Listed here are 12 films with (001) faces with their band gap, ionisation energy and electron affinity. The values were calculated with r2SCAN, using VASP. All structures used here had first been relaxed with PBEsol.

```
crystal        crystal structure                     film  band gap (eV)  ionisation energy (eV)  electron affinity (eV)
RbFeS2(001)                 C2/c                    9.5 Å          0.186                   4.776                   4.589
PbSe(001)              rock salt                   15.3 Å          0.913                   4.518                   3.605
Si(001)                  diamond         13.6 Å, H-capped          1.227                   5.087                   3.860
SnO2(001)                 rutile                    6.4 Å          1.302                   7.244                   5.941
PbTe(001)              rock salt                   12.9 Å          1.332                   4.674                   3.342
ZnO(001)               rock salt                   12.8 Å          1.386                   5.258                   3.871
InI(001)                       –  12 Å, In at the surface          1.736                   5.258                   3.522
In2O3(001)                  C2/c                    5.3 Å          1.994                   7.007                   5.013
Si5Se2O8(001)                  –   9 Å, Se at the surface          2.864                   6.774                   3.910
CaMoO4(001)                    –    8 Å, O at the surface          3.717                   7.787                   4.070
ZrO2(001)                 P2_1/c                    5.2 Å          4.424                   7.407                   2.983
NaBr(001)              rock salt                    5.9 Å          5.221                   6.832                   1.611
```

The ionisation energy is highest for CaMoO4(001) and lowest for PbSe(001), the two values being 7.787 eV and 4.518 eV. On the whole, the band gap is larger where the ionisation energy is higher. The tendency does not hold for SnO2(001) and InI(001). With an ionisation energy of 7.244 eV, SnO2(001) exceeds InI(001) (5.258 eV), while its band gap of 1.302 eV is smaller than the 1.736 eV of InI(001). With an ionisation energy of 6.774 eV, Si5Se2O8(001) nearly matches NaBr(001) (6.832 eV). Its band gap of 2.864 eV, however, is clearly different from the 5.221 eV of NaBr(001).